# A table of lattice parameter a, Poisson's ratio and Debye temperature for crystals of the Cu3Au type

Below are the lattice parameter a, Poisson's ratio and Debye temperature of 6 crystals of the Cu3Au type. None of these numbers comes from experiment. They were all calculated in SIESTA at the PW91 level.

```
crystal  a (Å)  Poisson's ratio  elastic Debye temperature (K)
Cu3Pt     3.73            0.359                          287.2
ScIn3     4.54            0.334                          202.9
LuIn3     4.61            0.324                          180.8
Zn3Au     3.94            0.368                          258.9
ZnPt3     3.93            0.361                          257.5
Cu3Pd     3.71            0.360                          324.2
```

A rough rule holds in this set. A larger lattice parameter a tends to come with a lower Debye temperature. Treat it as a tendency only. Here is a case that breaks the rule. Zn3Au has a lattice parameter a of 3.94 Å, ZnPt3 one of 3.93 Å. So the lattice parameter a is larger for Zn3Au. Its Debye temperature is 258.9 K, though, and that is higher than 257.5 K for ZnPt3.